Table of maximum zone-centre phonon frequency without LO shift, volume per atom, band gap and electronic permittivity for crystals that contain barium

Calculations with PBE in VASP were carried out for 6 crystals that contain barium, and the resulting maximum zone-centre phonon frequency without LO shift, volume per atom, band gap and electronic permittivity are collected in the table.

| crystal | structure | max. phonon at Γ, no LO shift (cm⁻¹) | volume per atom (Å³) | band gap (eV) | electronic relative permittivity |
|---|---|---|---|---|---|
| Ba2HfTiO6 | Pmm2 | 676.4 | 14.165 | 2.40 | 5.183 |
| Ba2HfO4 | I4/mmm | 523.2 | 17.092 | 3.45 | 4.360 |
| BaCaO2 | P4/mmm | 351.4 | 18.707 | 2.15 | 4.109 |
| Ba3PbF8 | Pm-3m | 311.2 | 19.643 | 5.43 | 2.555 |
| BaSrF4 | R-3m | 292.1 | 18.729 | 6.48 | 2.276 |
| Ba3CaBr8 | Pm-3m | 126.5 | 36.898 | 3.89 | 3.322 |

In terms of band gap, BaSrF4 comes out on top with 6.48 eV, and BaCaO2 at the bottom with 2.15 eV. Where a crystal has a higher electronic permittivity than another, its band gap is in most cases smaller. Exceptions exist, such as Ba2HfTiO6 compared with BaCaO2. The electronic permittivity of Ba2HfTiO6 (5.183) is higher than that of BaCaO2 (4.109), but its band gap (2.40 eV) is larger than 2.15 eV.

The densities should be read as slightly low, since PBE usually gives volumes a little larger than measured.